For 15 crystals of space group P4/mmm, volume per atom and density were computed with PBE, using VASP, and are collected below. Mean atomic mass comes from the chemical formula, not from the calculations.

| crystal | volume per atom (Å³) | density (g/cm³) | mean atomic mass (u) |
|---|---|---|---|
| Ta2H | 14.01 | 14.3 | 120.97 |
| MnHg | 15.72 | 13.5 | 127.76 |
| LuHfO | 16.74 | 12.2 | 123.15 |
| ZrRu4Si | 17.05 | 8.5 | 87.26 |
| YW3 | 18.09 | 14.7 | 160.11 |
| RuSiGe3 | 18.16 | 6.3 | 69.41 |
| W2Sn | 19.14 | 14.1 | 162.13 |
| Ta | 21.18 | 14.2 | 180.95 |
| CaTi | 25.57 | 2.9 | 43.97 |
| CaCl | 26.38 | 2.4 | 37.76 |
| GaS5 | 28.87 | 2.2 | 38.34 |
| LiAl4O | 29.48 | 1.2 | 21.81 |
| Na3Sc | 31.29 | 1.5 | 28.48 |
| Nd3BeCl | 35.48 | 4.5 | 95.44 |
| Bi2Se3 | 37.24 | 5.8 | 130.97 |

Crystals with a higher density tend to have a smaller volume per atom, though not in every case. An exception is Ta against ZrRu4Si. Its density is higher (14.2 g/cm³ against 8.5 g/cm³), yet its volume per atom is larger (21.18 Å³ against 17.05 Å³). Heavier atoms explain it: the mean atomic mass is 180.95 u for Ta and 87.26 u for ZrRu4Si. With density equal to mean atomic mass over volume per atom, this makes Ta the denser crystal in spite of its larger volume per atom. Looking down the volume per atom column, the values run from 14.01 Å³ for Ta2H to 37.24 Å³ for Bi2Se3. Densities here are likely slightly too low, since PBE usually gives volumes slightly larger than measured.